### Calculated distance to the site's neighbours and change in volume per atom of point defects in crystals that contain aluminium

For 10 point defects in crystals that contain aluminium, the distance to the site's neighbours and change in volume per atom were calculated with PET-OMat-S+D3(BJ) using UPET. The results are given in the table.

| crystal | crystal structure | defect | mean distance to neighbours (Å) | change in volume (%) |
|---|---|---|---|---|
| AlBPN | P-6m2 | Ti-doped, cell of 36 atoms | 1.8879 | -2.02 |
| Al2SeS | P-6m2 | 12.5% P | 2.3040 | -0.73 |
| Al4AsP3 | Pm | 4.17% Ge | 2.3793 | -0.21 |
| Al2O3 | C2/m | 5.56% F | 1.9467 | -0.20 |
| Al6GaP7 | Cm | Ti-doped, cell of 42 atoms | 2.3928 | 0.32 |
| AlAgS2 | P3m1 | 12.5% P | 2.4760 | 0.33 |
| Al2InN3 | Cmc2_1 | 5.56% C | 1.9236 | 1.13 |
| AlN | wurtzite | 6.25% C | 1.9239 | 1.43 |
| AlGa3O6 | Cm | 11.1% Sn | 2.0806 | 2.10 |
| AlIn2N3 | Cm | 8.33% Si | 2.3925 | 5.47 |

The largest change in volume per atom in the table is found for AlIn2N3 with 8.33% Si, with 5.47 %. The smallest change in volume per atom is that of Ti-doped AlBPN, with -2.02 %. No clear relation between the change in volume per atom and the distance to the site's neighbours is apparent in this table. Averaged over the 3 crystals that contain phosphorus, the change in volume per atom is -0.64 %, while the other crystals give a mean of 1.36 %.